Lattice parameter c, density, mean nearest-neighbour distance and formation energy for a set of crystals of space group P422

Below are calculated values of the lattice parameter c, density, mean nearest-neighbour distance and formation energy for 6 crystals of space group P422. The method is PBE, and the program is SIESTA 5.4.2.

```
crystal     c (Å)  density (g/cm³)  mean nearest-neighbour distance (Å)  formation energy (eV/atom)
ZrVS8       6.295              3.5                                 2.26                     -0.7930
HfWS8       6.265              5.3                                 2.29                     -0.5908
Al8Co2NiPt  5.159              5.5                                 2.47                     -0.4829
HfWSe8      6.544              6.9                                 2.64                     -0.4574
TaNbSe8     6.472              6.3                                 2.65                     -0.5122
HfWTe8      7.011              7.4                                 2.90                     -0.1933
```

The table shows a link between the two properties. A larger mean nearest-neighbour distance mostly comes with a higher density. TaNbSe8 does not fit the pattern when set beside HfWSe8. Its mean nearest-neighbour distance is larger (2.65 Å against 2.64 Å). Its density is lower (6.3 g/cm³ against 6.9 g/cm³).

Consider HfWS8 2.29 Å, HfWSe8 2.64 Å, HfWTe8 2.90 Å. Only one element changes, going down its group. The mean nearest-neighbour distance grows each time. The mean nearest-neighbour distance of HfWTe8 is 2.90 Å, the largest in the table. The mean nearest-neighbour distance of ZrVS8 is 2.26 Å, the smallest.